## Formation energy and maximum atomic spin moment calculated for crystals that contain boron

The values in the table were obtained from PBEsol calculations in VASP 6.6.1 and cover the formation energy and maximum atomic spin moment of 8 crystals that contain boron. Unlike the other columns, the mean atomic mass did not come from the calculations. It followed directly from the formula.

| crystal | formation energy (eV/atom) | mean atomic mass (u) | max. spin moment of an atom (μB) |
|---|---|---|---|
| NdAl2BO6 (R32) | -2.68 | 31 | 2.80 |
| FeNiB2 (P2_1/c) | -0.41 | 34 | 0.21 |
| AlInFe4B4 (Cmmm) | -0.29 | 41 | 1.15 |
| MnFe4SiB2 (I4/mcm) | -0.43 | 41 | 2.01 |
| FeCoNi2B2 (Fmm2) | -0.31 | 42 | 1.76 |
| CoMoB (P-62m) | -0.42 | 55 | 0.13 |
| ErCoCuB2 (I-4m2) | -0.27 | 62 | 2.63 |
| GdAg3B (Pm-3m) | 0.09 | 98 | 6.79 |

The largest maximum atomic spin moment in the table was found for GdAg3B (6.79 μB), the smallest maximum atomic spin moment for CoMoB (0.13 μB). No clear connection between the formation energy and the maximum atomic spin moment was found in this set.